Calculated values of the volume per atom and c-axis phonon-limited electron mobility at 300 K follow for 9 crystals that contain sulfur. The method is r2SCAN, and the program is VASP. For the mobility, the bands were fitted to HSE06 in VASP, and the electron–phonon couplings come from a GGA in Quantum ESPRESSO.

| crystal | volume per atom (Å³) | c-axis phonon-limited electron mobility at 300 K (cm²/(V s)) |
|---|---|---|
| MgSnPbS3 (P3m1) | 22.977 | 115 |
| ScAuS2 (R-3m) | 22.799 | 48 |
| MgCdS2 (P-4m2) | 23.952 | 243 |
| Ca2SeS (R-3m) | 24.689 | 71 |
| MgZnS2 (R3m) | 21.039 | 290 |
| Sr2SeS (R-3m) | 29.262 | 50 |
| Ca3SeS2 (P-3m1) | 24.187 | 71 |
| Cd3Se2S (P3m1) | 27.741 | 621 |
| AlAuS2 (R-3m) | 19.330 | 435 |

The volume per atom does not follow the c-axis phonon-limited electron mobility at 300 K in any evident way in this table. The c-axis phonon-limited electron mobility at 300 K ranges from 48 cm²/(V s) for ScAuS2 to 621 cm²/(V s) for Cd3Se2S.